This table holds volume per atom, density and formation energy for 9 crystals of space group Pmmm. The values come from r2SCAN calculations in VASP.

| crystal | volume per atom (Å³) | density (g/cm³) | formation energy (eV/atom) |
|---|---|---|---|
| ZrHfO4 | 12.638 | 7.3 | −3.814 |
| TiSiO4 | 9.185 | 4.2 | −3.030 |
| Hf2GaPt | 17.869 | 14.4 | −0.721 |
| Cd2Sn2TeS3 | 24.278 | 5.9 | −0.447 |
| HfTi2MoSi4 | 15.149 | 6.6 | −0.372 |
| GaIn3Te4 | 29.157 | 6.6 | −0.343 |
| NiAuPd4Sn2 | 15.921 | 12.0 | −0.332 |
| Ge4SeS3 | 20.217 | 4.8 | −0.137 |
| Mg2Co3Ni3C2 | 10.610 | 6.7 | −0.060 |

The volume per atom does not follow the formation energy in any clear way here. The largest volume per atom belongs to GaIn3Te4, the smallest to TiSiO4.

Some of these crystals exist only on paper, and calculations of this kind cannot show whether all of them can be made.